For 9 crystals that contain iridium, the density of states near the Fermi level and volume per atom were calculated in SIESTA with LDA. The results are tabulated here. Volumes from LDA tend to be slightly too small, which makes the densities slightly too high.

| crystal | structure | DOS within 0.2 eV of the Fermi level (states/eV per atom) | volume per atom (Å³) |
|---|---|---|---|
| Al2Ir | P-62m | 0.24 | 14.1 |
| Pd3Ir | P2_1/m | 1.48 | 14.0 |
| Al7Ir | Cmmm | 0.32 | 14.8 |
| Nb3IrSi4 | Pm | 0.55 | 14.6 |
| Al4CoIr | P4/mmm | 0.37 | 15.4 |
| TaIrSi2 | Pmc2_1 | 0.32 | 14.1 |
| HfTlIrRu | F-43m | 0.16 | 16.5 |
| Ni2Ir4Ge3 | Amm2 | 0.72 | 13.3 |
| Ti3IrSi4 | Pm | 0.55 | 13.9 |

The largest volume per atom belongs to HfTlIrRu, at 16.5 Å³. The smallest volume per atom belongs to Ni2Ir4Ge3, at 13.3 Å³. In most cases, the density of states near the Fermi level is lower where the volume per atom is larger. One case against the trend: for Al4CoIr the volume per atom is 15.4 Å³ and the density of states near the Fermi level is 0.37 states/eV per atom, for Al2Ir the volume per atom is 14.1 Å³ and the density of states near the Fermi level is 0.24 states/eV per atom. The larger volume per atom here comes with the higher density of states near the Fermi level. Similar volume per atom, different density of states near the Fermi level: Pd3Ir with 14.0 Å³ and 1.48 states/eV per atom, Ti3IrSi4 with 13.9 Å³ and 0.55 states/eV per atom.